This table holds calculated surface energy, density of states near the Fermi level and work function for 7 films with (10-10) faces that contain magnesium. The method was PBEsol, run in GPAW.

```
crystal,crystal structure,film,surface energy (J/m²),DOS within 0.2 eV of the Fermi level (states/eV per atom),work function (eV)
MgAl(10-10),R-3m,5.3 Å,0.820,0.45,3.95
SrCaMg4(10-10),P6_3mc,11.0 Å,0.633,0.87,2.97
Mg(10-10),hcp,16.5 Å,0.705,0.49,3.67
Sr5Mg(10-10),R32,4.0 Å,0.428,1.37,2.61
Mg5In(10-10),P-62m,19.2 Å,0.790,0.43,3.46
Li5Mg(10-10),P-62m,13.7 Å,0.557,0.55,2.99
SrMg2(10-10),P6_3/mmc,11.1 Å,0.587,0.90,2.81
```

Where the density of states near the Fermi level is higher, the work function is mostly smaller. MgAl(10-10) is an exception. Its density of states near the Fermi level is higher than that of Mg5In(10-10), 0.45 states/eV per atom against 0.43 states/eV per atom. Yet its work function is larger, 3.95 eV against 3.46 eV.